The table below lists the density and Debye temperature of 16 crystals of space group P4/mmm, as calculated with PET-OMAD-S in UPET.

| crystal | density (g/cm³) | elastic Debye temperature (K) |
|---|---|---|
| AuPt | 20.499 | 173.6 |
| AgPt | 16.067 | 252.0 |
| TiRu5W4 | 14.815 | 380.4 |
| HfTiN2 | 10.110 | 599.6 |
| HfTiC2 | 9.299 | 611.6 |
| HfAlC2 | 8.467 | 532.0 |
| TiAl2Ru3 | 8.331 | 486.1 |
| MgCdO2 | 6.062 | 500.1 |
| Ba2CaBiN | 5.966 | 238.7 |
| MgZnSe2 | 5.329 | 335.1 |
| Sc2GaCu | 5.306 | 358.8 |
| LiCu | 4.746 | 262.5 |
| Sr2TeS | 4.404 | 255.7 |
| SrCaO2 | 4.334 | 512.0 |
| TiAlC2 | 4.176 | 697.5 |
| Rb2PtCl4 | 3.807 | 146.2 |

From these data, no systematic connection between Debye temperature and density can be identified. The 3 crystals that contain platinum have a mean density of 13.458 g/cm³, compared with 7.027 g/cm³ for the remaining crystals. The highest density in the table belongs to AuPt (20.499 g/cm³). The lowest belongs to Rb2PtCl4 (3.807 g/cm³).